**Computed mean nearest-neighbour distance and formation energy of crystals of space group Pmm2**

The table below lists mean nearest-neighbour distance and formation energy for 15 crystals of space group Pmm2, all calculated with PBE in the unnamed code.

| crystal | mean nearest-neighbour distance (Å) | formation energy (eV/atom) |
|---|---|---|
| TaGeSnC | 2.2575 | 0.55 |
| Si2SnC | 2.1144 | 0.45 |
| SnPb7 | 3.0156 | 0.23 |
| Si7Sn | 2.3954 | 0.07 |
| AlAg6As | 2.8698 | 0.01 |
| NiCu5Sn2 | 2.6279 | -0.02 |
| TaCo8NiW2 | 2.5274 | -0.13 |
| MnFeNiPt | 2.6010 | -0.14 |
| Zn2Cd4PdPt | 2.8182 | -0.20 |
| Hf3Ti2Ta3Si8 | 2.6190 | -0.38 |
| MgZn2Te3 | 2.7018 | -0.59 |
| NaLiSb2Se4 | 2.7771 | -0.61 |
| TaWMo2P4 | 2.4731 | -0.67 |
| LiInTeO | 2.3185 | -0.93 |
| WSnO5 | 1.8767 | -1.71 |

Of all the crystals listed, TaGeSnC has the highest formation energy (0.55 eV/atom) and WSnO5 the lowest (-1.71 eV/atom). We could not find any clear link between formation energy and mean nearest-neighbour distance in these results. Taking the 3 crystals that contain tungsten as one group, their mean formation energy is -0.84 eV/atom, while the rest of the table averages -0.13 eV/atom.